### Densities of crystals of space group P-3m1: calculated values

I calculated the densities of 12 crystals of space group P-3m1 with PBE, using the unnamed code, and the values are collected below. The mean atomic mass requires no calculation beyond the formula itself.

```
crystal   mean atomic mass (u)  density (g/cm³)
Ir2Ru                   161.84            18.77
Re                      186.21            18.46
Ru3B2                    64.97             9.48
Ca2Sn2N                  66.32             4.63
Si3Sn2                   64.33             4.55
CaAl2Sb2                 67.51             4.26
Ba3Si2                   93.63             4.03
Si2Sn                    58.29             3.89
Sn3Br2                  103.19             3.88
Sr2Cl3                   56.32             3.33
Li3S2                    16.99             1.78
Ca3Cl2                   38.23             1.72
```

Most crystals with a higher mean atomic mass also have a higher density. An exception to this tendency: Sn3Br2 has a mean atomic mass of 103.19 u, above the 64.97 u of Ru3B2, but its density (3.88 g/cm³) is lower than that of Ru3B2 (9.48 g/cm³).

Since density is the mean atomic mass divided by the volume per atom, Sn3Br2 can be less dense than Ru3B2 despite its heavier atoms. Each atom takes up 44.1 Å³, against 11.4 Å³. Ir2Ru has the highest density in the table (18.77 g/cm³), and Ca3Cl2 has the lowest density (1.72 g/cm³).